## Calculated band gaps of crystals of space group P2/c

The following table holds calculated values of the band gaps for 16 crystals of space group P2/c. The calculations were done with HSE06 in VASP. Structural relaxation had been carried out beforehand with r2SCAN. No calculation was needed for the mean atomic mass, since it follows from the formula.

| crystal | mean atomic mass (u) | band gap (eV) |
|---|---|---|
| TaBi2SbO8 | 70.7 | 3.73 |
| NbAlO4 | 30.6 | 4.75 |
| NbBiO4 | 61.0 | 3.32 |
| LaNbO4 | 49.3 | 4.89 |
| NiWSe4 | 93.1 | 0.00 |
| Sc3AlN4 | 27.2 | 1.40 |
| NbGaO4 | 37.8 | 4.67 |
| TaBi2AsO8 | 66.8 | 4.60 |
| LuTaO4 | 70.0 | 5.68 |
| NbFeO4 | 35.5 | 3.18 |
| TaVBi2O8 | 64.8 | 3.79 |
| NiWS4 | 61.8 | 0.00 |
| TaInO4 | 60.0 | 5.27 |
| YNbO4 | 41.0 | 4.91 |
| Sc3InN4 | 38.2 | 2.21 |
| TaNbBi2O8 | 68.3 | 3.96 |

When the crystals are compared by band gap and by mean atomic mass, no clear connection between the two is found. A mean band gap of 4.40 eV is found for the 12 crystals that contain oxygen, compared with 0.90 eV for the rest. The band gap is almost equal for NbGaO4 (4.67 eV) and TaBi2AsO8 (4.60 eV), whereas the mean atomic mass differs clearly, at 37.8 u against 66.8 u.